**Band gaps of crystals that contain silver**

HSE06@PBE calculations in GPAW supply the band gaps for the 16 crystals that contain silver of this table. The crystal structures were relaxed with PBEsol beforehand. Mean atomic masses come from the chemical formulas, not from the calculations.

```
crystal              band gap (eV)  mean atomic mass (u)
KAlAgF5 (Pmmm)                5.27                    34
KNa2AgO2 (I4mm)               3.29                    37
YAgF4 (R-3m)                  4.28                    45
NaAg2PS4 (I-42m)              2.74                    50
TaNbAg2O6 (Fm-3m)             3.38                    59
Rb2LaAgCl6 (Fm-3m)            4.84                    63
CsRbAgSbCl6 (F-43m)           2.16                    66
NaLu2AgO4 (I-4m2)             1.95                    68
Cs2InAgCl6 (Fm-3m)            2.26                    70
Li2Ag2I2O (I4/mmm)            2.15                    71
AgCl (CsCl type)              1.98                    72
InAgS2 (R3m)                  1.41                    72
Ag6BiPS6 (R3)                 1.87                    77
Ag3Br2Cl (P-6m2)              2.03                    86
RbAg3Br4 (Pm-3m)              2.07                    91
AgBr (wurtzite)               2.32                    94
```

A larger band gap mostly goes with a lower mean atomic mass. One exception is AgBr. It has a larger band gap than NaLu2AgO4, 2.32 eV against 1.95 eV, but a higher mean atomic mass, 94 u against 68 u. Likewise, RbAg3Br4 does not follow the tendency relative to InAgS2. Its band gap is larger (2.07 eV against 1.41 eV), and its mean atomic mass is nevertheless higher (91 u against 72 u).